The table below lists the elastic constant C44, shear modulus and mean nearest-neighbour distance of 12 crystals that contain aluminium, which I calculated with rigid-ion Morse in LAMMPS.

```
crystal,C44 (GPa),shear modulus (GPa),mean nearest-neighbour distance (Å)
AlFeO3 (R32),121.29,126.8,1.86
CaZrAl2O6 (P4/mmm),134.62,107.5,1.97
SrZrAl2O6 (P4/mmm),123.97,86.7,1.99
MgZnAl4O8 (F-43m),124.41,83.6,1.91
Al2NiO4 (spinel),123.80,82.8,1.92
MgAl4CoO8 (F-43m),122.24,81.7,1.92
LiAlSn2O6 (R3),56.80,72.7,1.97
AlCuSn2O6 (R3),52.53,67.8,1.96
CaTiAl2O6 (P4/mmm),54.90,59.4,1.98
Mg4ScAlO7 (P6_3/mmc),41.07,48.5,1.96
Sr3Al2O6 (I4/mmm),51.04,35.8,2.03
Mg3Al2O6 (R3m),34.81,31.1,1.92
```

In this set, the elastic constant C44 is highest for CaZrAl2O6 and lowest for Mg3Al2O6. Looking at the elastic constants C44 and shear moduli together, a higher elastic constant C44 is mostly accompanied by a higher shear modulus. This does not hold for MgZnAl4O8 and AlFeO3. Although the elastic constant C44 of MgZnAl4O8 is higher (124.41 GPa compared with 121.29 GPa), its shear modulus of 83.6 GPa is lower than the 126.8 GPa of AlFeO3. The elastic constant C44 of AlFeO3 (121.29 GPa) is close to that of MgAl4CoO8 (122.24 GPa), whereas the shear modulus is 126.8 GPa for AlFeO3 and 81.7 GPa for MgAl4CoO8.